Calculated minimum optical phonon frequency and formation energy of crystals that contain gallium

What follows is a table of minimum optical phonon frequency and formation energy for 17 crystals that contain gallium, computed with UPET at the PET-MAD-S 1.6+D3(BJ) level.

| crystal | structure | min. optical phonon at Γ (cm⁻¹) | formation energy (eV/atom) |
|---|---|---|---|
| Ga3In3Sb2N4 | Cm | 54.9 | -0.083 |
| GaIn4As5 | Imm2 | 45.2 | -0.373 |
| Ga2InSb3 | Cm | 39.3 | -0.183 |
| Al3Ga2As5 | R3m | 48.0 | -0.537 |
| Ga2InAs3 | P3m1 | 45.4 | -0.380 |
| YGa4InN6 | Cm | 117.5 | -0.791 |
| GaAlN2 | R-3m | 203.5 | -0.911 |
| GaS | R-3m | 75.8 | -0.846 |
| Y2Sc3Ga2N7 | Imm2 | -140.4 | -1.571 |
| Ga6InAs7 | R3m | 31.3 | -0.417 |
| GaInTeSe | P3m1 | 18.5 | -0.546 |
| AlGa4As5 | I-4 | 92.0 | -0.472 |
| YAlGaN3 | Cm | 138.1 | -1.396 |
| AlGa2In3P6 | Cm | 60.9 | -0.437 |
| Y6AlGaN8 | C2/m | 11.5 | -1.675 |
| GaIn3Se3S | P3m1 | 19.6 | -0.681 |
| AlGa3Sb3As | R3m | 40.3 | -0.279 |

No clear trend connects the formation energy with the minimum optical phonon frequency here. The 4 crystals that contain yttrium have a mean formation energy of -1.358 eV/atom, compared with -0.473 eV/atom for the rest. The formation energy is highest for Ga3In3Sb2N4, with -0.083 eV/atom, and lowest for Y6AlGaN8, with -1.675 eV/atom. In the phonon tables, a negative frequency stands for an imaginary one, and its presence means that the structure is not stable in the form given. Whether every crystal in this set can be made is not something these calculations reveal, and some of the structures exist only on paper.